Using the unnamed code at the r2SCAN+SOC level, we obtain the density of states near the Fermi level and work function of 6 films that contain gallium, listed in the table. Before these calculations, we relax the crystal structures with r2SCAN.

| crystal | crystal structure | film | DOS within 0.2 eV of the Fermi level (states/eV per atom) | work function (eV) |
|---|---|---|---|---|
| TiGa3(111) | Cu3Au type | 11.4 Å | 0.291 | 4.3 |
| HfGaNi(10-10) | P-62m | 17.6 Å | 0.443 | 4.1 |
| Li2GaAu(110) | F-43m | 8.7 Å | 0.245 | 3.9 |
| Sc4GaPt3(11-20) | R-3m | 11.6 Å | 0.561 | 3.8 |
| CaGaPt(010) | Pnma | 8.8 Å | 0.531 | 3.6 |
| Ti2GaC(11-20) | P6_3/mmc | 6.1 Å | 0.685 | 3.1 |

The table shows a tendency for the density of states near the Fermi level to decrease as the work function increases. A comparison of TiGa3(111) and Li2GaAu(110) runs against this tendency. TiGa3(111) has the larger work function of the two (4.3 eV against 3.9 eV), while its density of states near the Fermi level (0.291 states/eV per atom) is higher than that of Li2GaAu(110) (0.245 states/eV per atom). The density of states near the Fermi level is highest for Ti2GaC(11-20), at 0.685 states/eV per atom, and lowest for Li2GaAu(110), at 0.245 states/eV per atom.